# Computed maximum shift of a host atom, outward shift of the neighbours and defect formation energy of hafnium vacancies in crystals that contain silicon

The maximum shift of a host atom, outward shift of the neighbours and defect formation energy of 12 hafnium vacancies in crystals that contain silicon were determined by r2SCAN calculations in VASP and are presented below.

```
crystal     crystal structure                                                       defect  max. shift of a host atom (Å)  mean outward shift of neighbours (Å)  defect formation energy (eV)
Hf2SiGeO8                 I-4                   Hf vacancy (site 1 of 2), cell of 23 atoms                           0.49                                  0.20                         17.91
HfSiO4               I4_1/amd                                 Hf vacancy, cell of 35 atoms                           0.17                                  0.13                         19.57
HfSiC2                    R3m                                 Hf vacancy, cell of 27 atoms                           0.21                                  0.01                          7.52
HfPdSi                   Pnma                                 Hf vacancy, cell of 23 atoms                           0.10                                 -0.02                          4.03
Hf3Si2                 P4/mbm                   Hf vacancy (6-fold site), cell of 29 atoms                           0.05                                 -0.03                          4.10
HfPtSi                   Pnma                                 Hf vacancy, cell of 23 atoms                           0.13                                 -0.03                          3.56
Hf3TaSi8                 C222  Hf vacancy (next to 2 Hf, 10 Si and 2 Ta), cell of 23 atoms                           0.24                                 -0.04                          4.22
ZrHfMo2Si2             Pmc2_1                                 Hf vacancy, cell of 23 atoms                           0.13                                 -0.05                          4.15
Hf2Si3C5                 P3m1                   Hf vacancy (site 1 of 2), cell of 29 atoms                           0.17                                 -0.06                          8.32
ZrHfTa2Si4               Pmm2                                 Hf vacancy, cell of 31 atoms                           0.25                                 -0.07                          2.49
HfTiSi4                  F222                                 Hf vacancy, cell of 35 atoms                           0.22                                 -0.09                          3.96
HfTiNb2Si4                R3m                                 Hf vacancy, cell of 31 atoms                           0.15                                 -0.14                          3.48
```

The defect formation energy ranges from 2.49 eV for the Hf vacancy in ZrHfTa2Si4 to 19.57 eV for the Hf vacancy in HfSiO4. The outward shift of the neighbours generally follows the defect formation energy, being larger in crystals whose defect formation energy is higher. A counterexample is given by the Hf vacancy in Hf2Si3C5 and the Hf vacancy in HfPdSi. With a defect formation energy of 8.32 eV, the Hf vacancy in Hf2Si3C5 exceeds the Hf vacancy in HfPdSi (4.03 eV) in this respect, but its outward shift of the neighbours, -0.06 Å, is smaller than the -0.02 Å found for the Hf vacancy in HfPdSi.